**Mean nearest-neighbour distance, density and formation energy of crystals that contain titanium**

The table below covers 10 crystals that contain titanium. The mean nearest-neighbour distance, density and formation energy in it were calculated with SevenNet-l3i5, using SevenNet 0.13.0.

```
crystal       structure  mean nearest-neighbour distance (Å)  density (g/cm³)  formation energy (eV/atom)
Ti3V3Al2C4         P3m1                                 2.17              4.6                     -0.6896
Ti2PBr            P-6m2                                 2.54              5.2                     -0.8683
TiO           NiAs type                                 2.16              5.4                     -2.4565
Sc2TiBiO6            R3                                 2.06              5.8                     -2.7311
CsLuTi2O6          Amm2                                 2.00              6.2                     -2.8567
TiCu7             P-6m2                                 2.57              8.2                      0.0136
Ti2Pb3O7         I4/mmm                                 2.15              8.4                     -2.0602
HfTi2N3            Immm                                 2.15              8.4                     -1.7626
Ti2NiPt3Si2          Pm                                 2.43             10.8                     -0.7349
TiIr3        Cu3Au type                                 2.74             17.8                     -0.7245
```

The mean nearest-neighbour distance spans from 2.00 Å for CsLuTi2O6 up to 2.74 Å for TiIr3. A crystal with a higher formation energy here usually also has a larger mean nearest-neighbour distance, though it isn't a strict rule. If you compare Ti3V3Al2C4 with Ti2PBr, it goes against the trend. Ti3V3Al2C4 has the higher formation energy (-0.6896 eV/atom against -0.8683 eV/atom), and still its mean nearest-neighbour distance (2.17 Å) is smaller than that of Ti2PBr (2.54 Å).